The table lists band gaps for 9 crystals of three elements, calculated at the r2SCAN0 level with VASP. Structures used here come from an earlier relaxation with PBEsol. Unlike the other columns, the mean atomic mass follows directly from the formula.

```
crystal           band gap (eV)  mean atomic mass (u)
HgPb3Te4 (R3m)              1.6                 166.6
ZnIn2Se4 (I-4)              2.9                  87.3
Zn3CdS4 (P-43m)             4.0                  54.6
MgZnO2 (Cmmm)               4.8                  30.4
Cs2SnCl6 (Fm-3m)            5.1                  66.4
ScTaO4 (P-4m2)              5.2                  48.3
TiGeO4 (F-43m)              7.3                  30.7
Si3GeO8 (Pmmm)              7.4                  23.7
BaCaF4 (R-3m)               9.7                  42.2
```

As a rule, though not strictly, the band gap falls as the mean atomic mass rises in this table. Compare ScTaO4 with MgZnO2: the mean atomic mass is 48.3 u against 30.4 u, while the band gap is 5.2 eV against 4.8 eV, so the band gap of ScTaO4 is larger despite its higher mean atomic mass. The mean band gap is 3.9 eV for the 3 crystals that contain zinc and 6.0 eV for all others.